For 12 films that contain oxygen, the surface energy and mean nearest-neighbour distance have been calculated with rigid-ion Morse, using LAMMPS 22 Jul 2025. The results are collected in the table below.

```
crystal         crystal structure    film  surface energy (J/m²)  mean nearest-neighbour distance (Å)
MgO(001)                rock salt   4.2 Å                    1.1                                 2.12
Ca2SnO4(100)                 Pbam   5.7 Å                    1.7                                 2.10
ZrO2(001)                I4_1/amd  10.8 Å                    1.7                                 2.09
MgZn4O5(110)               I4/mmm   8.5 Å                    1.0                                 2.08
Mg3ZnO4(11-20)               P3m1   4.8 Å                    1.2                                 1.94
ZrTiO4(001)                  P2/c  10.3 Å                    1.4                                 1.94
SnO2(110)                I4_1/amd   5.7 Å                    2.3                                 1.93
ZnO(110)              zinc blende   8.2 Å                    1.3                                 1.92
TiSnO4(100)                Pmn2_1   7.7 Å                    2.3                                 1.90
GeSnO4(100)                  Cmmm   6.5 Å                    2.0                                 1.86
Al2O3(010)                   Pbcn   9.6 Å                    3.1                                 1.80
SiGeO4(100)                  Cmmm   9.2 Å                    2.1                                 1.77
```

The surface energy ranges from 1.0 J/m² for MgZn4O5(110) to 3.1 J/m² for Al2O3(010). The table shows a tendency for the surface energy to decrease as the mean nearest-neighbour distance increases, though not without exceptions. Ca2SnO4(100) and Mg3ZnO4(11-20) form an exception: the larger mean nearest-neighbour distance belongs to Ca2SnO4(100) (2.10 Å, compared with 1.94 Å), whereas its surface energy (1.7 J/m²) is higher than that of Mg3ZnO4(11-20) (1.2 J/m²). A similar departure is observed when ZrO2(001) is compared with ZnO(110). The mean nearest-neighbour distance is larger for ZrO2(001) (2.09 Å) than for ZnO(110) (1.92 Å), whereas the surface energy of ZrO2(001) (1.7 J/m²) is higher than that of ZnO(110) (1.3 J/m²).